Below are 19 crystals of three elements. Their net spin moment per atom and Fermi velocity were calculated using PBE as implemented in GPAW 26.7.0.

```
crystal,net moment per atom (μB),mean Fermi velocity (×10⁵ m/s)
CoNi2Pt (C2/m),0.872,2.565
MnCoPd (P3m1),1.756,2.235
NaVSe2 (R-3m),0.500,0.864
Cr2SbP (P-6m2),1.149,2.654
CoNiPt2 (Cmmm),0.861,2.974
Al2CoIr (P4/mmm),0.071,4.451
Mn2ZnAg (P4/mmm),1.749,3.450
MnCuTe2 (P-3m1),0.995,4.870
HfVN2 (P-3m1),0.301,3.281
MnCoSb (half-Heusler),1.000,3.282
FePdPt (Imm2),1.219,4.174
Fe2TeS (P-6m2),1.133,2.456
FeCo2Ni (C2/m),1.647,2.700
MnFeNi2 (C2/m),1.354,2.184
Cr2BiP (P-6m2),1.482,3.561
TiCrS2 (P-3m1),0.759,2.991
Fe2NiSi (F-43m),1.188,2.981
Mn2FeCo (Heusler),1.758,2.778
FeCoB2 (Amm2),0.210,2.053
```

The Fermi velocity ranges from 0.864 ×10⁵ m/s for NaVSe2 to 4.870 ×10⁵ m/s for MnCuTe2. The values give no clear sign that Fermi velocity and net spin moment per atom are connected in this set. Although their Fermi velocities are close, at 3.281 ×10⁵ m/s for HfVN2 and 3.282 ×10⁵ m/s for MnCoSb, the net spin moments per atom differ clearly: 0.301 μB against 1.000 μB.